Volume per atom, formation energy, shear modulus and bulk modulus of crystals that contain palladium

Using UPET with PET-OMat-S, we computed the volume per atom, formation energy, shear modulus and bulk modulus of 8 crystals that contain palladium. The results are listed in the table.

```
crystal,structure,volume per atom (Å³),formation energy (eV/atom),shear modulus (GPa),bulk modulus (GPa)
In2Ni3Pd,P-6m2,16.57,-0.11,44,117.3
ZrPdGe,half-Heusler,19.59,-0.78,50,124.6
Co3PdGe4,Pm,14.10,-0.26,58,144.8
Ni2PdRuSi8,P4/mmm,14.41,-0.34,30,147.5
Mn2Co2Ni3Pd,Pmm2,11.91,-0.05,72,158.9
MnCoNi2Pd2Pt2,Pmmm,13.64,-0.13,79,165.4
Co4NiPd3,Amm2,12.69,0.06,72,175.5
Fe2Ni4PdIr,Pmmm,12.22,-0.02,92,179.1
```

I found that a higher shear modulus usually went together with a higher bulk modulus. The trend was broken by ZrPdGe and Ni2PdRuSi8: although the shear modulus of ZrPdGe (50 GPa) was higher than that of Ni2PdRuSi8 (30 GPa), its bulk modulus (124.6 GPa) was lower than that of Ni2PdRuSi8 (147.5 GPa). Fe2Ni4PdIr came out with the highest bulk modulus, 179.1 GPa, and In2Ni3Pd with the lowest bulk modulus, 117.3 GPa. Whether each of these crystals can be made was not shown by these calculations, and a few of them exist only on paper.